**Table of lattice parameter a and net spin moment per atom for crystals of space group Im-3**

Here you find 7 crystals of space group Im-3 with their lattice parameter a and net spin moment per atom, each calculated with PBE in VASP.

| crystal | a (Å) | net moment per atom (μB) |
|---|---|---|
| YCo4P12 | 7.79 | 0.00 |
| CaV4Cu3O12 | 7.33 | 0.03 |
| BaFe4Sb12 | 9.25 | 0.11 |
| SrFe4Sb12 | 9.22 | 0.12 |
| CaFe4Sb12 | 9.20 | 0.12 |
| CaCu3Os4O12 | 7.54 | 0.17 |
| SrCu3Ru4O12 | 7.50 | 0.17 |

Knowing the lattice parameter a of a crystal here tells you little about its net spin moment per atom.